**Mean nearest-neighbour distance, band gap and electron affinity of films that contain fluorine**

All mean nearest-neighbour distance, band gap and electron affinity values in the following table come from PBEsol calculations in Quantum ESPRESSO 7.5. The table covers 14 films that contain fluorine.

| crystal | crystal structure | film | mean nearest-neighbour distance (Å) | band gap (eV) | electron affinity (eV) |
|---|---|---|---|---|---|
| Al4N3F3(100) | C2 | 4.1 Å | 1.864 | 0.484 | 3.98 |
| YTeF(100) | P4/nmm | 12.2 Å | 2.521 | 0.795 | 3.70 |
| LaTeF(100) | P4/nmm | 10.6 Å | 2.652 | 1.170 | 3.11 |
| MgZnNF(11-20) | P-6m2 | 5.3 Å | 1.957 | 1.381 | 3.21 |
| BaLiTeF(100) | P4/nmm | 6.7 Å | 2.590 | 1.643 | 2.25 |
| MnF2(001) | rutile | 6.6 Å | 1.989 | 1.657 | 2.98 |
| Cs2InAgF6(110) | Fm-3m | 6.4 Å | 2.271 | 2.517 | 3.79 |
| CdF2(111) | fluorite | 9.3 Å | 2.335 | 3.127 | 5.13 |
| PbF2(001) | P4_12_12 | 8.0 Å | 2.247 | 4.455 | 2.02 |
| CsKF2(110) | P4/mmm | 8.6 Å | 2.719 | 4.474 | 0.80 |
| SrF2(311) | fluorite | 10.4 Å | 2.356 | 5.465 | 1.46 |
| SrCaF4(11-20) | R-3m | 7.9 Å | 2.313 | 5.702 | 0.98 |
| CaF2(001) | Pnma | 13.9 Å | 2.264 | 6.558 | 1.13 |
| CsKSiF6(110) | F-43m | 12.1 Å | 1.958 | 6.684 | 1.17 |

Crystals with a larger band gap mostly have a smaller electron affinity. Compare CdF2(111) with LaTeF(100): with band gap values of 3.127 eV and 1.170 eV, the band gap of CdF2(111) is larger. Its electron affinity, however, is larger, at 5.13 eV against 3.11 eV. Of all entries, CdF2(111) has the largest electron affinity, at 5.13 eV, and CsKF2(110) the smallest, at 0.80 eV.